Calculated density and volume per atom for crystals that contain cadmium

We calculated the density and volume per atom of 12 crystals that contain cadmium with SevenNet-0, using SevenNet, and list them in the table. The mean atomic mass in the table is not a result of the calculations but follows directly from the formula.

```
crystal       structure  density (g/cm³)  mean atomic mass (u)  volume per atom (Å³)
Ga2Cd4AgAuO8         C2              6.7                    64                 15.72
CaMg2ZnCd2O6         Cm              4.5                    40                 14.68
MnCdTe2            P3m1              5.1                   106                 34.23
Cd3SeO2           P-3m1              7.6                    75                 16.32
Zn2CdO3            Imm2              5.8                    49                 13.79
V2Cd2O7            C2/m              4.4                    40                 14.88
CdPbTeS             R3m              7.2                   120                 27.48
Ca2Cd2SbAsI2       Fmm2              3.8                    94                 41.24
ZnCdTeSe           P3m1              5.4                    96                 29.73
MgAlGa3CdO8         R3m              5.3                    36                 11.11
Zn5CdS6            P31m              4.1                    53                 21.13
Cd2SeS           P4/mmm              6.2                    84                 22.37
```

The volume per atom and the mean atomic mass largely go together: a larger volume per atom usually comes with a higher mean atomic mass. One exception is Ca2Cd2SbAsI2, which has a larger volume per atom than CdPbTeS (41.24 Å³ against 27.48 Å³) but a lower mean atomic mass (94 u against 120 u). Among the crystals, 6 contain oxygen. Their volume per atom averages 14.42 Å³, while that of the others averages 29.36 Å³.